# Calculated Fermi velocity, formation energy and lattice parameter a of crystals with the Heusler structure

PBE calculations in GPAW give the Fermi velocity, formation energy and lattice parameter a of the 10 crystals with the Heusler structure listed here.

| crystal | mean Fermi velocity (×10⁵ m/s) | formation energy (eV/atom) | a (Å) |
|---|---|---|---|
| LiGa2Ru | 6.9 | -0.337 | 6.070 |
| Li2CuP | 5.0 | -0.310 | 5.876 |
| InCo2Ge | 4.6 | 0.112 | 6.066 |
| VCo2Sn | 1.7 | -0.084 | 6.020 |
| VCo2Ge | 1.9 | -0.233 | 5.779 |
| NiCu2Sn | 7.2 | 0.040 | 6.081 |
| ZnCo2C | 1.7 | 0.918 | 5.400 |
| VCo2Si | 2.0 | -0.427 | 5.683 |
| ZrCu2Hg | 5.5 | -0.151 | 6.413 |
| AlCo2Ag | 2.4 | 0.105 | 5.949 |

In most cases, the crystals with the larger lattice parameter a also have the higher Fermi velocity. VCo2Sn and VCo2Si run against this: VCo2Sn has the larger lattice parameter a (6.020 Å against 5.683 Å), yet its Fermi velocity is lower (1.7 ×10⁵ m/s against 2.0 ×10⁵ m/s).

LiGa2Ru and InCo2Ge have nearly the same lattice parameter a, 6.070 Å and 6.066 Å, but clearly different Fermi velocities, 6.9 ×10⁵ m/s and 4.6 ×10⁵ m/s. At 6.413 Å, the lattice parameter a of ZrCu2Hg is the largest in the table. At 5.400 Å, that of ZnCo2C is the smallest.